## Calculated values of density of states near the Fermi level and work function for films with (11-20) faces

The table lists the density of states near the Fermi level and work function of 8 films with (11-20) faces, calculated with PBE+D3(BJ) in CP2K. Structure relaxation had been done earlier with PBEsol.

\begin{tabular}{lrrrr}
\hline
crystal & crystal structure & film & DOS within 0.2 eV of the Fermi level (states/eV per atom) & work function (eV) \\
\hline
Li4Ag2PbBi(11-20) & R3m & 4.7 Å & 0.4 & 3.79 \\
Bi(11-20) & R-3m & 13.6 Å & 0.3 & 4.04 \\
AlAg(11-20) & R-3m & 7.3 Å & 0.3 & 4.41 \\
ZnCuSe2(11-20) & R3m & 5.8 Å & 0.9 & 5.60 \\
Si2GeC(11-20) & R3m & 8.5 Å & 0.2 & 4.59 \\
BaSi2(11-20) & P6/mmm & 12.3 Å & 0.3 & 3.09 \\
Si4Ge2SnC3(11-20) & P3m1 & 5.2 Å & 0.3 & 4.73 \\
Si5GeC2(11-20) & R3m & 4.9 Å & 0.3 & 4.93 \\
\hline
\end{tabular}

The largest work function in the table belonged to ZnCuSe2(11-20) (5.60 eV), the smallest to BaSi2(11-20) (3.09 eV). Sorting by the density of states near the Fermi level did not bring the work function into any clear order here.